**Electron affinity, ionisation energy and surface energy of films with (110) faces that contain bismuth**

For each of 6 films with (110) faces that contain bismuth, the electron affinity, ionisation energy and surface energy were calculated with r2SCAN in GPAW and entered in the table below.

| crystal | crystal structure | film | electron affinity (eV) | ionisation energy (eV) | surface energy (J/m²) |
|---|---|---|---|---|---|
| CsNa2Bi(110) | Heusler | 8.6 Å | 2.75 | 2.823 | 0.307 |
| BiVO4(110) | I4_1/amd | 10.3 Å | 5.12 | 7.896 | 0.542 |
| ZrCoBi(110) | half-Heusler | 11.0 Å | 3.81 | 4.049 | 1.599 |
| TlBi(110) | zinc blende | 4.8 Å | 3.90 | 4.402 | 0.206 |
| TiCoBi(110) | half-Heusler | 10.5 Å | 3.94 | 4.290 | 1.570 |
| YPtBi(110) | half-Heusler | 11.9 Å | 3.58 | 3.665 | 1.110 |

The largest electron affinity belongs to BiVO4(110) (5.12 eV) and the smallest to CsNa2Bi(110) (2.75 eV). On the whole, the ionisation energy is higher where the electron affinity is larger. TiCoBi(110) and TlBi(110) do not fit the pattern. With 3.94 eV, TiCoBi(110) has a larger electron affinity than TlBi(110) with 3.90 eV, yet the ionisation energy of TiCoBi(110) (4.290 eV) is lower than that of TlBi(110) (4.402 eV).